### The Young's modulus, Debye temperature and volume per atom of crystals that contain molybdenum from calculation

We calculated the Young's modulus, Debye temperature and volume per atom of 14 crystals that contain molybdenum with MACE-MPA-0, using MACE, and collected the results in the table below.

<table>
<tr><th>crystal</th><th>structure</th><th>Young's modulus (GPa)</th><th>elastic Debye temperature (K)</th><th>volume per atom (Å³)</th></tr>
<tr><td>ReMo3Sb2S4</td><td>Pm</td><td>125.4</td><td>323.9</td><td>19.0</td></tr>
<tr><td>PtMoSi</td><td>half-Heusler</td><td>54.0</td><td>176.1</td><td>16.9</td></tr>
<tr><td>TiNb2Mo5</td><td>Cm</td><td>217.4</td><td>392.6</td><td>16.3</td></tr>
<tr><td>ReWMo2As4P4</td><td>P1</td><td>216.9</td><td>414.6</td><td>15.7</td></tr>
<tr><td>ZrHfMo2O8</td><td>C222</td><td>98.7</td><td>344.9</td><td>14.2</td></tr>
<tr><td>TiNbMoSi6</td><td>P2</td><td>356.5</td><td>713.9</td><td>14.1</td></tr>
<tr><td>Y6MoO12</td><td>R-3</td><td>157.8</td><td>473.6</td><td>14.0</td></tr>
<tr><td>W3MoSi8</td><td>Cmmm</td><td>478.9</td><td>646.7</td><td>13.5</td></tr>
<tr><td>TiCo3Ru3Mo</td><td>P4mm</td><td>261.7</td><td>449.0</td><td>13.1</td></tr>
<tr><td>NbCo2MoSi2</td><td>Pmn2_1</td><td>300.7</td><td>547.3</td><td>12.9</td></tr>
<tr><td>Ta2Co11NiMo2</td><td>Amm2</td><td>275.4</td><td>451.9</td><td>11.9</td></tr>
<tr><td>V3Al2MoN2</td><td>P3m1</td><td>245.7</td><td>588.2</td><td>11.9</td></tr>
<tr><td>W4MoN5</td><td>P-6m2</td><td>551.6</td><td>578.8</td><td>9.9</td></tr>
<tr><td>Ti3MoN4</td><td>Pmmm</td><td>320.8</td><td>685.6</td><td>9.6</td></tr>
</table>

The volume per atom ranged from 9.6 Å³ for Ti3MoN4 to 19.0 Å³ for ReMo3Sb2S4. Crystals with a larger volume per atom mostly showed a lower Debye temperature. Against this tendency, the volume per atom of TiNbMoSi6 (14.1 Å³) exceeded that of Ta2Co11NiMo2 (11.9 Å³), while the Debye temperature of TiNbMoSi6, at 713.9 K, was higher than that of Ta2Co11NiMo2, at 451.9 K. The Debye temperature of TiNbMoSi6 (713.9 K) and that of Y6MoO12 (473.6 K) differed clearly, although their volume per atom was nearly the same, at 14.1 Å³ and 14.0 Å³. Grouping the crystals showed a mean volume per atom of 10.5 Å³ for the 3 that contain nitrogen, against 14.7 Å³ for all others.